Each of the 10 crystals of space group Pmm2 in the table was calculated with LDA in CP2K, and the rows give the resulting density, effective electron mass and effective hole mass. Calculations of this kind do not show whether all of these crystals can be made, and some of them exist only on paper.

| crystal | density (g/cm³) | electron mass (mₑ) | hole mass (mₑ) |
|---|---|---|---|
| Al2GaInSb4 | 5.11 | 0.121 | 0.10 |
| Ga2In2AsP3 | 4.88 | 0.050 | 0.11 |
| Cd4Te2SeS | 5.73 | 0.044 | 0.11 |
| Ti2BrN2Cl | 4.01 | 0.262 | 0.25 |
| Mg2Cd2Te2SeS | 4.59 | 0.123 | 0.27 |
| B4PN3 | 2.34 | 0.288 | 0.45 |
| AlGaB2N4 | 3.86 | 0.422 | 0.92 |
| Ga2B2AsN3 | 4.28 | 0.526 | 1.07 |
| MgCdSnO3 | 5.04 | 0.354 | 1.65 |
| ZnCd2SnO4 | 6.53 | 0.783 | 3.96 |

Sorting by effective electron mass does not put the density values into any recognisable order. A mean density of 3.62 g/cm³ is found for the 4 crystals that contain nitrogen, compared with 5.31 g/cm³ for all others.